# Point defects in crystals that contain silver, with calculated change in volume per atom, distance to the site's neighbours and substitution energy

Calculations with SevenNet-l3i5 in SevenNet gave the change in volume per atom, distance to the site's neighbours and substitution energy of 11 point defects in crystals that contain silver, which are collected in the table.

\begin{tabular}{lrrrrr}
\hline
crystal & crystal structure & defect & change in volume (\%) & mean distance to neighbours (Å) & substitution energy (eV) \\
\hline
AlAgO2 & P6\_3/mmc & Cl-doped, cell of 32 atoms & 4.02 & 2.339 & 2.956 \\
ZnAg2SiO4 & Pc & Hg-doped, cell of 32 atoms & 2.32 & 2.269 & 2.718 \\
AgSbO3 & Fd-3m & Sn-doped, cell of 40 atoms & 0.23 & 2.075 & 0.363 \\
Ta2AgSb3 & P-4m2 & Hg-doped, cell of 24 atoms & 0.80 & 2.895 & 0.227 \\
Ti2CuAg & P4mm & Sc-doped, cell of 32 atoms & 1.30 & 2.963 & 0.143 \\
Ti2Ag & I4/mmm & In-doped, cell of 27 atoms & 1.05 & 2.987 & -0.158 \\
Ag2O & Pn-3m & F-doped, cell of 24 atoms & 2.24 & 2.223 & -0.359 \\
GaInCuAgSe4 & I-4 & Zn-doped, cell of 32 atoms & 1.01 & 2.508 & -0.655 \\
Ta6AgAu & Pm-3 & Pd-doped, cell of 32 atoms & -0.33 & 2.903 & -1.587 \\
Ba2AgIO6 & Fm-3m & Te-doped, cell of 40 atoms & -0.73 & 1.971 & -1.934 \\
Ag4Br3Cl & Pm-3m & Li-doped, cell of 32 atoms & -0.59 & 2.819 & -2.470 \\
\hline
\end{tabular}

Among these crystals the substitution energy is highest for Cl-doped AlAgO2 (2.956 eV) and lowest for Li-doped Ag4Br3Cl (-2.470 eV). As a tendency, the crystals whose change in volume per atom is larger also show a higher substitution energy. Compared with Sn-doped AgSbO3, F-doped Ag2O has a larger change in volume per atom, 2.24 % against 0.23 %. Its substitution energy, however, is lower: -0.359 eV against 0.363 eV. Of the crystals listed, 5 contain oxygen. Their mean substitution energy is 0.749 eV, while that of the others is -0.750 eV. Defect energies are for neutral defects, with atoms exchanged against the pure elements.